**Data set: electron affinity, ionisation energy and minimum direct gap of films that contain aluminium**

This table lists the electron affinity, ionisation energy and minimum direct gap of 12 films that contain aluminium. We calculate all values with PBE0@PBE in GPAW 26.7.0. The calculations start from structures already relaxed with PBE.

```
crystal         crystal structure    film  electron affinity (eV)  ionisation energy (eV)  minimum direct gap (eV)
AlGaInAs3(010)               Imm2  10.4 Å                   3.611                     5.7                    2.220
Al2SbAs(11-20)                R3m   8.5 Å                   3.598                     5.7                    2.572
AlGa2P2N(100)                Imm2   5.5 Å                   4.155                     5.9                    1.786
AlAs(110)             zinc blende   6.1 Å                   4.554                     6.1                    1.908
Al2InN3(11-20)               P3m1   9.8 Å                   3.545                     6.4                    2.855
AlP(110)              zinc blende   5.8 Å                   4.666                     6.4                    1.942
Al3As2P(11-20)               P3m1   4.0 Å                   3.100                     6.6                    3.641
Al3PN2(110)                Cmc2_1  10.1 Å                   2.780                     6.6                    4.212
Al5GaN6(10-10)               P31m   4.7 Å                   2.822                     6.7                    3.837
AlH3(11-20)                  R-3c   4.5 Å                   2.625                     7.5                    4.897
AlGaO3(0001)                  R-3   8.9 Å                   2.222                     8.2                    6.019
TaAlO4(010)                  Pbcn  17.1 Å                   2.772                     8.6                    5.891
```

The minimum direct gap and the ionisation energy tend to rise together: a larger minimum direct gap usually comes with a higher ionisation energy. Al2SbAs(11-20) and AlAs(110) run against this tendency: Al2SbAs(11-20) has the larger minimum direct gap (2.572 eV against 1.908 eV), yet its ionisation energy is lower (5.7 eV against 6.1 eV). For the 4 crystals that contain arsenic, the ionisation energy averages 6.0 eV, compared with 7.0 eV for the rest.